Below are 6 films with (100) faces that contain tin with their ionisation energy, electron affinity and band gap. Each value was computed in VASP at the PBE level. The crystal structures were relaxed beforehand with PBEsol.

\begin{tabular}{lrrrrr}
\hline
crystal & crystal structure & film & ionisation energy (eV) & electron affinity (eV) & band gap (eV) \\
\hline
Si2Ge3Sn(100) & I-4m2 & 6.1 Å, H-capped & 4.472 & 3.4 & 1.034 \\
Si5Sn(100) & I-4m2 & 7.9 Å, H-capped & 4.491 & 3.7 & 0.838 \\
Si3Sn(100) & Pmma & 7.9 Å, H-capped & 4.662 & 3.7 & 0.950 \\
SiGe4Sn(100) & Imm2 & 4.1 Å, H-capped & 4.852 & 3.4 & 1.488 \\
HfSnO4(100) & Cmmm & 13.6 Å & 7.462 & 6.0 & 1.510 \\
GeSnO4(100) & P-42\_1m & 9.2 Å & 7.954 & 6.3 & 1.683 \\
\hline
\end{tabular}

A higher ionisation energy usually goes with a larger band gap in this table. Not all pairs follow the trend. Si5Sn(100) has a higher ionisation energy than Si2Ge3Sn(100) (4.491 eV vs. 4.472 eV). Its band gap is smaller, though: 0.838 eV vs. 1.034 eV. Top of the range in band gap: GeSnO4(100), 1.683 eV. Bottom: Si5Sn(100), 0.838 eV.